The table lists the bulk modulus, elastic constant C33 and elastic constant C11 of 7 crystals that contain sodium, calculated with PET-OMat-S in UPET 0.3.1.

```
crystal    structure  bulk modulus (GPa)  C33 (GPa)  C11 (GPa)
CsNaAu2       P4/mmm                  16         46       24.6
KNaTe         P4/nmm                  16         27       31.2
Na4HgAs2        R-3m                  21         58       40.2
NaLiCl2       P4/mmm                  27         50       49.5
Na3AuCl4      I4/mmm                  29         34       48.0
Na2Re2AsP       P4mm                  59         66      118.7
NaNbS2      P6_3/mmc                  78        140      148.6
```

Crystals with a higher bulk modulus tend to have a higher elastic constant C11 as well. Na3AuCl4 and NaLiCl2 run against this tendency. The bulk modulus of Na3AuCl4 is higher (29 GPa against 27 GPa), yet its elastic constant C11 is lower (48.0 GPa against 49.5 GPa).